The table lists ionisation energy, band gap and electron affinity for 16 films with (001) faces. All values were obtained from HSE06@PBE calculations in GPAW. The structures used here come from relaxations with PBE.

```
crystal      crystal structure                    film  ionisation energy (eV)  band gap (eV)  electron affinity (eV)
RbF(001)             rock salt                  14.4 Å                    7.44           6.76                     0.7
NaF(001)             rock salt                   4.7 Å                    8.60           7.54                     1.1
KBr(001)             rock salt                  13.4 Å                    6.52           5.19                     1.3
KI(001)              rock salt                   7.2 Å                    6.48           4.87                     1.6
HfO2(001)               rutile                  19.4 Å                    6.91           5.25                     1.7
ZrO2(001)                    –  14 Å, O at the surface                    7.14           5.04                     2.1
NaBiO2(001)               C2/c                   9.6 Å                    5.42           2.97                     2.4
MgS(001)             rock salt                   7.8 Å                    6.26           3.81                     2.5
Si3Ge(001)                C2/m        13.4 Å, H-capped                    5.09           1.64                     3.4
WSBr(001)                F-43m                  15.1 Å                    4.87           1.42                     3.5
MoPbO4(001)             I4_1/a                  12.3 Å                    8.10           4.19                     3.9
MgC2(001)               I4/mmm                  14.1 Å                    7.63           3.46                     4.2
AgCl(001)            rock salt                  16.8 Å                    6.71           2.49                     4.2
ZnO(001)             rock salt                  10.8 Å                    6.59           2.33                     4.3
SnS2(001)                Fd-3m                   7.9 Å                    6.65           1.82                     4.8
SnO2(001)                 Pbcn                  10.6 Å                    8.66           1.86                     6.8
```

Where the band gap is larger, the electron affinity is usually smaller. Compared with WSBr(001), ZnO(001) has a larger band gap (2.33 eV versus 1.42 eV) and yet a larger electron affinity (4.3 eV versus 3.5 eV).